Summary of mean nearest-neighbour distance and Debye temperature for crystals that contain cobalt

Below are 9 crystals that contain cobalt. Their mean nearest-neighbour distance and Debye temperature were calculated using SevenNet-0 as implemented in SevenNet.

| crystal | structure | mean nearest-neighbour distance (Å) | elastic Debye temperature (K) |
|---|---|---|---|
| HfCo2PtSi4 | Pm | 2.38 | 305 |
| CoRh | P-3m1 | 2.51 | 358 |
| MnFeCoNi5 | Pmmm | 2.46 | 387 |
| FeCoNiPd | Pmmm | 2.53 | 330 |
| FeCoNi2 | Pmm2 | 2.46 | 352 |
| MnCoNi5Cu | Pmmm | 2.46 | 359 |
| Ti2FeCoSb2 | R3m | 2.53 | 304 |
| CoNiAsP | P3m1 | 2.33 | 278 |
| CoPt | P4/mmm | 2.67 | 296 |

The largest mean nearest-neighbour distance belongs to CoPt (2.67 Å), the smallest mean nearest-neighbour distance to CoNiAsP (2.33 Å). The mean nearest-neighbour distance and the Debye temperature do not appear to be related here in any clear way.